Density of states near the Fermi level and work function for a set of films that contain platinum

The following table presents calculated values of the density of states near the Fermi level and work function for 13 films that contain platinum. The calculations were performed in GPAW 26.7.0 with PBEsol. The crystal structures used in these calculations had previously been relaxed with PBE.

```
crystal            crystal structure                     film  DOS within 0.2 eV of the Fermi level (states/eV per atom)  work function (eV)
Li2PtSb(110)                   F-43m                    9.0 Å                                                        0.3               4.062
Al2PtRh(110)                  P4/mmm                    6.6 Å                                                        0.3               4.924
Pt2Si(100)                    I4/mmm                   11.9 Å                                                        0.4               5.266
Cu6Pt(100)                      C2/m                    4.3 Å                                                        0.4               4.767
Al4CuPt(110)                    Cmme                    8.9 Å                                                        0.4               4.534
Cu2Pt(11-20)               CdI2 type                    5.4 Å                                                        0.4               4.779
GaPt(001)                      P2_13                    5.0 Å                                                        0.5               4.881
PtAs2(10-11)                   P-3m1                   15.7 Å                                                        0.5               4.822
PtSn4(110)                      Ccce                    8.5 Å                                                        0.5               4.220
GaHg2PtPb2(11-20)               R-3m                    4.7 Å                                                        0.5               3.863
Ti3Ni2PtGe6(110)                   –  10 Å, Pt at the surface                                                        0.6               4.617
VPt2(001)                       Immm                   16.8 Å                                                        1.0               5.295
AlCo2Pt(110)                       –   8 Å, Pt at the surface                                                        1.3               5.010
```

The work function ranges from 3.863 eV for GaHg2PtPb2(11-20) to 5.295 eV for VPt2(001). No clear connection between the density of states near the Fermi level and the work function can be discerned in these data.